Bismuth-doped crystals: change in volume per atom, distance to the site's neighbours and maximum gap near the Fermi level

We ran HSE06 calculations in the unnamed plane-wave code for 12 bismuth-doped crystals and report their change in volume per atom, distance to the site's neighbours and maximum gap near the Fermi level in the following table.

\begin{tabular}{lrrrrr}
\hline
crystal & crystal structure & defect & change in volume (\%) & mean distance to neighbours (Å) & max. gap near the Fermi level (eV) \\
\hline
ScVO4 & I4\_1/a & Bi-doped, cell of 24 atoms & 4.03 & 1.982 & 3.6 \\
Sc2Ge2O7 & C2/m & Bi-doped, cell of 33 atoms & 2.34 & 2.064 & 2.5 \\
In2Ge2O7 & C2/m & Bi-doped, cell of 33 atoms & 2.45 & 2.065 & 1.4 \\
CaTiGeO5 & C2/c & Bi-doped, cell of 32 atoms & 2.72 & 2.072 & 1.5 \\
SiO2 & C2/c & Bi-doped, cell of 24 atoms & 4.86 & 2.080 & 4.0 \\
GeO2 & P3\_121 & Bi-doped, cell of 27 atoms & 5.41 & 2.083 & 2.3 \\
SrTiO3 & I4/mcm & Bi-doped, cell of 40 atoms & 3.71 & 2.131 & 1.6 \\
Sr4SnO6 & R-3c & Bi-doped, cell of 44 atoms & 1.76 & 2.236 & 1.9 \\
Ga2TeSe2 & I4\_1md & Bi-doped, cell of 30 atoms & 0.12 & 2.715 & 1.3 \\
BeSe & zinc blende & Bi-doped, cell of 54 atoms & 3.70 & 2.722 & 1.8 \\
Sn2PbTeSe2 & P2\_1 & Bi-doped, cell of 24 atoms & 0.29 & 3.189 & 0.5 \\
Ca3SiO & Imma & Bi-doped, cell of 40 atoms & 0.90 & 3.421 & 0.5 \\
\hline
\end{tabular}

Of all entries, Bi-doped GeO2 has the largest change in volume per atom (5.41 %), while Bi-doped Ga2TeSe2 has the smallest (0.12 %). The change in volume per atom and the maximum gap near the Fermi level broadly follow each other in this table: where one is larger, the other is mostly larger. An example that does not fit is Bi-doped SrTiO3, whose change in volume per atom (3.71 %) is larger than that of Bi-doped Sc2Ge2O7 (2.34 %), although its maximum gap near the Fermi level (1.6 eV) is smaller than that of Bi-doped Sc2Ge2O7 (2.5 eV).